**Films with (100) faces compared by mean nearest-neighbour distance, ionisation energy, band gap and electron affinity**

Here we collect 12 films with (100) faces and list their mean nearest-neighbour distance, ionisation energy, band gap and electron affinity. All values were calculated with PBEsol, using the unnamed code.

| crystal | crystal structure | film | mean nearest-neighbour distance (Å) | ionisation energy (eV) | band gap (eV) | electron affinity (eV) |
|---|---|---|---|---|---|---|
| Cd4HgTe4Se(100) | Imm2 | 9.1 Å | 2.702 | 5.289 | 1.217 | 4.072 |
| InAg2BS4(100) | I-4 | 5.5 Å | 2.119 | 5.382 | 0.799 | 4.583 |
| LaScO3(100) | Pnma | 11.5 Å | 2.111 | 5.632 | 3.605 | 2.027 |
| TiO2(100) | P4_2/mnm | 9.2 Å | 1.843 | 7.692 | 2.447 | 5.245 |
| MgZn2Hg2Te5(100) | I-4m2 | 6.7 Å | 2.675 | 4.940 | 0.929 | 4.011 |
| BeAg2SnS4(100) | I-4 | 8.4 Å | 2.204 | 5.175 | 1.203 | 3.973 |
| Ca2SnO4(100) | Pbam | 5.7 Å | 2.108 | 5.314 | 1.673 | 3.641 |
| Ga5Sb3AsN(100) | – | 8 Å, N at the surface | 2.309 | 4.720 | 0.731 | 3.989 |
| Sr2MgB2S6(100) | C2/m | 9.7 Å | 2.090 | 4.442 | 1.593 | 2.850 |
| Sr2ZnAsP(100) | Cmc2_1 | 6.3 Å | 2.619 | 3.605 | 0.272 | 3.333 |
| AgSbS(100) | Pnma | 6.2 Å | 2.431 | 4.792 | 0.379 | 4.413 |
| ZnGeO3(100) | Pnma | 7.6 Å | 1.865 | 6.723 | 1.452 | 5.270 |

As a rule, the crystals with a larger band gap also have a higher ionisation energy, though the rule is not strict. A counterexample is Sr2MgB2S6(100), which has a larger band gap than InAg2BS4(100) (1.593 eV against 0.799 eV) and still an ionisation energy that is lower (4.442 eV against 5.382 eV). The 4 crystals that contain oxygen have a mean ionisation energy of 6.340 eV. For the others the mean is 4.793 eV. The highest ionisation energy in the table belongs to TiO2(100), at 7.692 eV, and the lowest to Sr2ZnAsP(100), at 3.605 eV.